## Table of mean nearest-neighbour distance and surface energy for films with (001) faces that contain selenium

The mean nearest-neighbour distance and surface energy of 15 films with (001) faces that contain selenium are listed below. They were computed with UPET 0.3.1, using PET-OMat-S.

| crystal | crystal structure | film | mean nearest-neighbour distance (Å) | surface energy (J/m²) |
|---|---|---|---|---|
| BaSe(001) | rock salt | 6.6 Å | 3.2146 | 0.27 |
| Pb3TeSe2(001) | Immm | 6.6 Å | 3.1119 | 0.54 |
| Pb2TeSe(001) | C2/m | 7.3 Å | 2.9795 | 0.33 |
| SnSe(001) | rock salt | 12.0 Å | 2.7730 | 0.06 |
| BaAg2SnSe4(001) | I222 | 12.9 Å | 2.6659 | 0.19 |
| ScSe(001) | rock salt | 8.1 Å | 2.6533 | 0.26 |
| TiSe(001) | Pnma | 12.3 Å | 2.5287 | 0.86 |
| CdSe2(001) | Pa-3 | 6.7 Å | 2.5157 | 0.12 |
| OsSbSe(001) | P2_1/c | 5.9 Å | 2.4769 | 0.99 |
| OsSe2(001) | Pa-3 | 11.9 Å | 2.4382 | 1.05 |
| CuSe2(001) | Pa-3 | 6.1 Å | 2.4302 | 0.11 |
| Co2SbAsSe2(001) | P2_1 | 11.6 Å | 2.3752 | 0.78 |
| RbBSe3(001) | P2_1/c | 8.9 Å | 2.3245 | 0.16 |
| NiSeS(001) | P2_1/c | 11.4 Å | 2.2879 | 0.21 |
| Co3Se4(001) | C2/m | 5.4 Å | 2.2327 | 0.69 |

Of all crystals in the table, BaSe(001) has the largest mean nearest-neighbour distance, at 3.2146 Å. The smallest mean nearest-neighbour distance belongs to Co3Se4(001), at 2.2327 Å. In this table, the mean nearest-neighbour distance and the surface energy show no clear relation. CdSe2(001) and OsSbSe(001) have nearly the same mean nearest-neighbour distance, 2.5157 Å and 2.4769 Å. Their surface energy differs clearly, 0.12 J/m² against 0.99 J/m².